Listed below are 14 crystals that contain lithium together with their transverse speed of sound, Young's modulus and volume per atom. The values come from r2SCAN calculations performed in GPAW.

| crystal | structure | transverse speed of sound (km/s) | Young's modulus (GPa) | volume per atom (Å³) |
|---|---|---|---|---|
| LiMgAs | half-Heusler | 3.682 | 95.96 | 19.62 |
| LiCoIrSi | F-43m | 3.398 | 310.21 | 11.17 |
| KLiS | P6_3/mmc | 3.387 | 52.52 | 22.74 |
| LiInGe | half-Heusler | 2.850 | 98.00 | 20.98 |
| Li6CdCl8 | Fm-3m | 2.747 | 48.61 | 18.64 |
| NaLi5Sb2 | P3m1 | 2.718 | 51.27 | 21.44 |
| LiLaCdP2 | Pmmm | 2.645 | 93.59 | 20.05 |
| NaSrLiGeS4 | I-4 | 2.536 | 49.34 | 22.34 |
| Li2AlPt | F-43m | 2.390 | 106.31 | 13.71 |
| LiMgSb | half-Heusler | 2.266 | 52.91 | 21.22 |
| CsLiS | P6_3/mmc | 2.252 | 42.27 | 27.94 |
| NaLi5Bi2 | P3m1 | 2.102 | 45.43 | 22.87 |
| LiLaCdSb2 | Pmmm | 1.962 | 62.87 | 26.34 |
| LiAlCd2Te4 | I-42m | 1.719 | 38.20 | 32.54 |

A larger volume per atom usually goes with a lower Young's modulus in this table. One departure concerns LiLaCdSb2 and Li6CdCl8. The volume per atom is 26.34 Å³ for LiLaCdSb2 and 18.64 Å³ for Li6CdCl8, while the Young's modulus is 62.87 GPa and 48.61 GPa respectively, so the Young's modulus of LiLaCdSb2 is higher despite the larger volume per atom. Among the crystals listed, LiAlCd2Te4 has the largest volume per atom, at 32.54 Å³, while LiCoIrSi has the smallest, at 11.17 Å³. It should be kept in mind that these calculations do not establish whether each crystal can be made. Some of the crystals exist only on paper.